## Crystals of four elements compared by maximum atomic spin moment and density of states near the Fermi level

This table covers 15 crystals of four elements and gives maximum atomic spin moment and density of states near the Fermi level for each. The values come from AM05 calculations run in SIESTA. Before these calculations, each structure was relaxed with PBEsol.

```
crystal,max. spin moment of an atom (μB),DOS within 0.2 eV of the Fermi level (states/eV per atom)
La2ZrCoO6 (P4/mmm),0.4,0.173
MnCoRhGe (F-43m),3.2,0.308
HfTaCrN3 (Imm2),2.1,0.414
Ba2ZrRuO6 (P4/mmm),0.2,0.486
KScCo2O6 (P4/mmm),0.9,0.580
AlFeCu3Pd3 (P-4m2),3.1,0.613
HfCr2CN2 (I4/mmm),2.3,0.683
KYCo2O6 (P4/mmm),1.4,0.714
BaSrRu2O6 (Imm2),0.8,0.752
AlFe3Ni3Sb (Amm2),2.0,0.816
VAlFeCo (F-43m),0.5,0.878
V2CoNiSi2 (P-4m2),0.0,1.073
ZnCo3Au3Pd (P4mm),1.8,1.093
MnFeCo2Ni4 (Pmm2),2.8,1.121
MnFe2Ni5Pt2 (P4mm),3.1,1.309
```

The density of states near the Fermi level of MnFe2Ni5Pt2 is the highest here, at 1.309 states/eV per atom. That of La2ZrCoO6 is the lowest, at 0.173 states/eV per atom. In this table the density of states near the Fermi level neither rises nor falls with the maximum atomic spin moment in any clear way.